# Density and volume per atom across crystals of three elements

We calculated density and volume per atom for 13 crystals of three elements with PBEsol, using VASP. The table gives the results. The mean atomic mass column follows directly from each formula and was not calculated.

\begin{tabular}{lrrrr}
\hline
crystal & structure & density (g/cm³) & mean atomic mass (u) & volume per atom (Å³) \\
\hline
Hf5InN6 & C2/m & 13.086 & 90.94 & 11.540 \\
Cu7Ag2Au3 & P-4m2 & 12.630 & 104.29 & 13.712 \\
Ta2SN & Amm2 & 12.307 & 101.99 & 13.761 \\
ZrWC & Fmmm & 12.265 & 95.69 & 12.956 \\
HfNiGe & Pnma & 11.532 & 103.27 & 14.871 \\
Mg4Au3Rh & Im-3m & 9.960 & 98.88 & 16.485 \\
Fe2CoNi & P4mm & 8.685 & 57.33 & 10.962 \\
CeAg2Ge2 & I4/mmm & 8.508 & 100.22 & 19.562 \\
PdRuSn8 & I-4c2 & 8.347 & 115.72 & 23.020 \\
WSO2 & Cmmm & 5.620 & 61.97 & 18.312 \\
CoPdSi4 & I4\_1/amd & 5.493 & 46.28 & 13.991 \\
MgSn2O3 & Cmc2\_1 & 5.067 & 51.62 & 16.918 \\
HgSO4 & F-43m & 3.307 & 49.44 & 24.823 \\
\hline
\end{tabular}

Crystals with a larger volume per atom mostly have a lower density. One exception is Ta2SN compared with Fe2CoNi: its volume per atom is larger (13.761 Å³ against 10.962 Å³), but its density is higher (12.307 g/cm³ against 8.685 g/cm³). The heavier atoms of Ta2SN, 101.99 u on average against 57.33 u for Fe2CoNi, explain why it is denser than Fe2CoNi although its volume per atom is larger. Ta2SN and CoPdSi4 match closely in volume per atom, at 13.761 Å³ and 13.991 Å³, while their density values, 12.307 g/cm³ and 5.493 g/cm³, are clearly apart. Averaged over the 3 crystals that contain oxygen, the volume per atom is 20.018 Å³. For the rest it is 15.086 Å³.